# Crystals of three elements and their calculated mean nearest-neighbour distance and formation energy

Calculations with SevenNet-l3i5 in SevenNet 0.13.0 have given us the mean nearest-neighbour distance and formation energy of 11 crystals of three elements, which are set out in the table below. No calculation stands behind the mean atomic mass, which we obtained from the formula of each crystal.

```
crystal,mean nearest-neighbour distance (Å),formation energy (eV/atom),mean atomic mass (u)
ZrAgS2 (R3m),2.66,-0.93,65.8
Na2CuO2 (I4/mmm),2.01,-1.06,28.3
Ta2CuO6 (P4_2/mnm),2.01,-2.28,57.9
Ru2SiAs (Heusler),2.60,-0.22,76.3
Al3CoCu (P3m1),2.42,-0.44,40.7
Hg3SeS2 (P3m1),2.62,-0.16,124.1
Mn3SnC (Pm-3m),2.11,-0.09,59.1
TiGeO4 (F-43m),1.76,-2.32,30.7
SrIrO3 (Cmcm),2.13,-1.64,65.6
Ag2PdSn (Pm),2.88,-0.20,110.2
Ga2CO (P3m1),1.98,-0.49,41.9
```

Of all the entries, Ag2PdSn shows the largest mean nearest-neighbour distance, namely 2.88 Å, and TiGeO4 the smallest, namely 1.76 Å. The table suggests that a higher mean atomic mass goes, more often than not, with a larger mean nearest-neighbour distance. Against this trend, Ta2CuO6 combines a higher mean atomic mass than Al3CoCu (57.9 u versus 40.7 u) with a mean nearest-neighbour distance that is smaller (2.01 Å versus 2.42 Å).